Point defects in crystals that contain tin: calculated change in volume per atom and distance to the site's neighbours

The table below lists the change in volume per atom and distance to the site's neighbours of 10 point defects in crystals that contain tin, calculated with PET-OMat-S in UPET.

```
crystal    crystal structure                                           defect  change in volume (%)  mean distance to neighbours (Å)
In2Ag3Sn              P4/mmm                                         16.7% Li                  -0.2                            3.099
Sn5Se7                  C2/m                                           20% Bi                   0.3                            2.859
GeSnSb2                  R3m                                         12.5% Se                  -0.1                            2.783
MnPtSn          half-Heusler                       Co-doped, cell of 24 atoms                  -0.4                            2.648
Si5Sn                   Imm2                                           10% Al                   2.7                            2.457
Cu2ZnSnS4                I-4  25% Mn, −0.8% biaxial strain in the (001) plane                   2.5                            2.362
ZnSnO3                   R3c                       Bi-doped, cell of 40 atoms                   2.1                            2.251
Mg2SiSnO6                 R3                       Ga-doped, cell of 40 atoms                  -0.8                            2.030
Mg2SnO4               spinel                        V-doped, cell of 28 atoms                  -1.5                            1.866
Hf2SiSnO8              I-4m2                       Al-doped, cell of 48 atoms                   0.9                            1.767
```

In2Ag3Sn with 16.7% Li has the largest distance to the site's neighbours in the set, at 3.099 Å, while the smallest distance to the site's neighbours belongs to Al-doped Hf2SiSnO8, at 1.767 Å. We see no consistent pattern linking distance to the site's neighbours to change in volume per atom among these crystals. Mean distance to the site's neighbours: 1.978 Å for the 4 crystals that contain oxygen, 2.701 Å for all others.